Listed here are 10 point defects in crystals that contain tellurium with their outward shift of the neighbours, maximum shift of a host atom and defect formation energy, calculated with MACE-MPA-0+D3(BJ) in MACE 0.3.16.

| crystal | crystal structure | defect | mean outward shift of neighbours (Å) | max. shift of a host atom (Å) | defect formation energy (eV) |
|---|---|---|---|---|---|
| WMo3Te2Se6 | P3m1 | W-on-Mo antisite (site 1 of 3), cell of 36 atoms | 0.00 | 0.026 | 0.48 |
| Cd4TeSe2S | Pm | Te-on-Se antisite (site 1 of 2), cell of 32 atoms | 0.14 | 0.150 | 0.54 |
| Al2TeSe | – | Te-on-Se antisite, sheet, cell of 36 atoms | 0.07 | 0.096 | 0.57 |
| Sb4Te5Se | – | Se-on-Sb antisite (next to 1 Se and 5 Te), sheet, cell of 20 atoms | 0.10 | 1.024 | 0.88 |
| Cd2Hg2TeSe3 | Pm | Te vacancy, cell of 31 atoms | −0.29 | 1.036 | 1.21 |
| HfGeTe4 | Cmc2_1 | Ge vacancy, cell of 35 atoms | −0.01 | 0.204 | 1.27 |
| Ga5InTe6 | Cm | Ga vacancy (site 5 of 5), cell of 35 atoms | −0.29 | 1.107 | 1.42 |
| InBi4SbTe9 | P1 | Te vacancy (site 4 of 9), cell of 29 atoms | −0.01 | 0.218 | 1.45 |
| GaInTe2 | P-6m2 | In-on-Te antisite (next to 3 Ga), cell of 32 atoms | −0.14 | 0.157 | 1.52 |
| BiSbTeSe2 | R3m | Te vacancy, cell of 34 atoms | −0.10 | 0.255 | 1.58 |

The Te vacancy in BiSbTeSe2 has the highest defect formation energy, at 1.58 eV, and the W-on-Mo antisite in WMo3Te2Se6 the lowest, at 0.48 eV. There is a tendency for the outward shift of the neighbours to decrease as the defect formation energy increases. The Te vacancy in InBi4SbTe9 and the Te vacancy in Cd2Hg2TeSe3 go against this tendency. The defect formation energy of the Te vacancy in InBi4SbTe9 is higher (1.45 eV against 1.21 eV), yet its outward shift of the neighbours is larger (−0.01 Å against −0.29 Å).

All defects are neutral, and their energies refer to exchange of atoms with the pure elements.